Below, 7 crystals that contain caesium are listed together with their band gaps, which were obtained from PBEsol calculations in SIESTA. Relaxation of the crystal structures was carried out earlier with r2SCAN. The values of mean atomic mass were obtained from the formula, not from the calculations.

```json
[
  {"crystal": "Cs3LaBr6", "structure": "Fm-3m", "mean atomic mass (u)": 101.71, "band gap (eV)": 4.2},
  {"crystal": "CsPbBr3", "structure": "Pnma", "mean atomic mass (u)": 115.96, "band gap (eV)": 2.8},
  {"crystal": "Cs2AlAuI6", "structure": "P4/mmm", "mean atomic mass (u)": 125.12, "band gap (eV)": 0.0},
  {"crystal": "Cs2GaAuI6", "structure": "P4/mmm", "mean atomic mass (u)": 129.39, "band gap (eV)": 0.0},
  {"crystal": "Cs4Au6S5", "structure": "P31m", "mean atomic mass (u)": 124.92, "band gap (eV)": 2.3},
  {"crystal": "Cs2ZrI3Br3", "structure": "R3m", "mean atomic mass (u)": 108.61, "band gap (eV)": 1.9},
  {"crystal": "Cs2InAuI6", "structure": "P4/mmm", "mean atomic mass (u)": 133.90, "band gap (eV)": 0.0}
]
```

Crystals with a higher mean atomic mass tend to have a smaller band gap. Against the trend, a higher mean atomic mass is found for CsPbBr3 than for Cs2ZrI3Br3 (115.96 u and 108.61 u), whereas the band gap of CsPbBr3 is larger: 2.8 eV, compared with 1.9 eV. The mean atomic mass is nearly the same for Cs2AlAuI6 (125.12 u) and Cs4Au6S5 (124.92 u), but the band gap differs clearly: 0.0 eV against 2.3 eV. With PBEsol, band gaps are usually obtained that are smaller than the measured values.